The following table holds results for 6 crystals of space group P1, namely their effective electron mass and band gap. These were computed with r2SCAN+D3(BJ) in VASP 6.6.1. The calculations start from structures that were relaxed earlier with r2SCAN. The mean atomic mass is taken from the formula of each crystal and does not come from the calculations.

| crystal | mean atomic mass (u) | electron mass (mₑ) | band gap (eV) |
|---|---|---|---|
| SiSn3Se7S | 80.76 | 0.3 | 1.976 |
| CdAg2HgAs2S6 | 72.58 | 0.5 | 1.645 |
| Si3SnSe7S | 65.65 | 1.3 | 2.272 |
| Si2Sn2Se7S | 73.20 | 0.9 | 2.027 |
| ZnAg2HgAs2S6 | 68.66 | 0.6 | 1.769 |
| AlGa5Sb2As4 | 76.57 | 0.1 | 0.693 |

Looking at the effective electron mass column, Si3SnSe7S comes out on top with 1.3 mₑ and AlGa5Sb2As4 at the bottom with 0.1 mₑ. In this table, a larger band gap mostly goes along with a larger effective electron mass. CdAg2HgAs2S6 and SiSn3Se7S are one counterexample. The band gap of SiSn3Se7S (1.976 eV) is larger than that of CdAg2HgAs2S6 (1.645 eV), but the effective electron mass of SiSn3Se7S (0.3 mₑ) is smaller than that of CdAg2HgAs2S6 (0.5 mₑ). Taken together, the 3 crystals in the table that contain selenium have a mean effective electron mass of 0.8 mₑ. For the other crystals, the mean is 0.4 mₑ. Whether each of these crystals can be made is not something these calculations show, and some exist only on paper.